Computed volume per atom, band gap and formation energy, crystals of space group P3m1 that contain sulfur

Below are volume per atom, band gap and formation energy for 15 crystals of space group P3m1 that contain sulfur. All values come from r2SCAN calculations run in the unnamed code.

| crystal | volume per atom (Å³) | band gap (eV) | formation energy (eV/atom) |
|---|---|---|---|
| Hg6TeSe3S2 | 29.31 | 0.000 | -0.2145 |
| Hg3TeS2 | 29.04 | 0.000 | -0.1797 |
| Ca3SiS | 28.47 | 1.076 | -0.9526 |
| Cd6Se5S | 28.26 | 1.117 | -0.7691 |
| Cd2Hg2TeS3 | 27.99 | 0.000 | -0.4392 |
| Hg3SeS2 | 27.18 | 0.000 | -0.2287 |
| Mg4TeSe2S | 27.06 | 2.236 | -1.3856 |
| CdHgSn2S4 | 26.77 | 0.000 | -0.3076 |
| Mn2CdHgS4 | 23.95 | 0.488 | -0.7944 |
| Zn3CdSe2S2 | 22.50 | 1.826 | -0.8667 |
| MgZn2CdS4 | 21.74 | 2.193 | -1.0944 |
| Zn5CdSe2S4 | 21.52 | 1.916 | -0.9019 |
| Ni3Cu3Se5S | 17.99 | 0.000 | -0.1884 |
| Zn5CdS3O3 | 16.30 | 0.321 | -1.1348 |
| TaMoCS | 12.89 | 0.000 | -0.4400 |

For most crystals, the higher the formation energy, the smaller the band gap. Zn3CdSe2S2 and Zn5CdS3O3 go against this. Zn3CdSe2S2 has the higher formation energy (-0.8667 eV/atom against -1.1348 eV/atom), yet its band gap, 1.826 eV, is larger than that of Zn5CdS3O3, 0.321 eV. Splitting the table by whether the crystals contain zinc gives a mean band gap of 1.564 eV for those 4 and 0.447 eV for the others.